**Minimum direct gap, electron affinity, surface energy and ionisation energy of films with (11-20) faces**

All values below are calculated results, not measurements: minimum direct gap, electron affinity, surface energy and ionisation energy of 17 films with (11-20) faces, obtained with PBEsol using VASP 6.6.1.

```
crystal,crystal structure,film,minimum direct gap (eV),electron affinity (eV),surface energy (J/m²),ionisation energy (eV)
Cs2O(11-20),R-3m,18.6 Å,0.9,1.37,0.21,2.227
NaYSO(11-20),P3m1,4.2 Å,2.9,2.20,0.47,4.902
Pb5SeS4(11-20),R-3m,4.2 Å,1.7,3.13,0.26,4.824
Be3CdSeS3(11-20),R3m,3.6 Å,3.3,3.23,0.25,6.489
MgZnS2(11-20),R3m,5.8 Å,2.8,3.27,0.59,6.065
Mg3ZnO4(11-20),R-3m,7.5 Å,1.3,3.33,2.15,4.658
Zn5TeSe2S2(11-20),R3m,6.0 Å,2.1,3.58,0.37,5.661
Al2SbP(11-20),R3m,4.1 Å,1.9,3.77,0.55,5.568
Al2GaSb3(11-20),P3m1,4.4 Å,1.3,3.78,0.52,5.044
Al3P2N(11-20),P3m1,3.6 Å,1.8,3.90,0.47,5.699
In2PN(11-20),R3m,3.8 Å,1.7,3.95,0.52,5.427
Al5AsP2N2(11-20),R3m,7.1 Å,1.4,3.96,0.43,5.273
GaInSbP(11-20),R3m,8.4 Å,0.9,4.00,0.32,4.829
AlGaSbP(11-20),P3m1,12.3 Å,0.7,4.07,0.43,4.736
MgGeO3(11-20),R-3,7.4 Å,2.7,4.40,1.48,7.038
Al2InPN2(11-20),P3m1,5.2 Å,0.8,4.59,1.09,5.114
AlInO3(11-20),R3m,6.5 Å,1.7,4.87,1.36,6.565
```

Ionisation energy ranges from 2.227 eV for Cs2O(11-20) to 7.038 eV for MgGeO3(11-20). There is a positive tendency between ionisation energy and minimum direct gap. Where the ionisation energy is higher, the minimum direct gap is mostly larger too. AlInO3(11-20) goes against this: its ionisation energy is higher than that of NaYSO(11-20) (6.565 eV against 4.902 eV), yet its minimum direct gap is smaller (1.7 eV against 2.9 eV). Another case of this kind concerns Al2InPN2(11-20) and Pb5SeS4(11-20). Of the two, Al2InPN2(11-20) has the higher ionisation energy, 5.114 eV as opposed to 4.824 eV, whereas its minimum direct gap is smaller: 0.8 eV against 1.7 eV for Pb5SeS4(11-20). With ionisation energy at 4.902 eV and 4.829 eV, NaYSO(11-20) and GaInSbP(11-20) are almost equal there, yet their minimum direct gap differs: 2.9 eV against 0.9 eV.